We ran PBEsol calculations in VASP on 7 crystals that contain oxygen and collected their band gap and effective hole mass in the table below. Before these calculations, all structures had been relaxed with PBE.

```
crystal  structure  band gap (eV)  hole mass (mₑ)
Co2O3         R-3c          0.358             3.5
Zr3GeO8      P-4m2          0.962             1.4
TiCd2O4       Pbam          1.351             1.1
TiO2        rutile          1.774             3.6
Sc2ZnO4     spinel          2.891             0.9
K2WO4       spinel          4.686             3.2
HfSiO4    I4_1/amd          5.163             2.4
```

We see no clear connection between the effective hole mass and the band gap in these crystals. The band gap ranges from 0.358 eV for Co2O3 up to 5.163 eV for HfSiO4.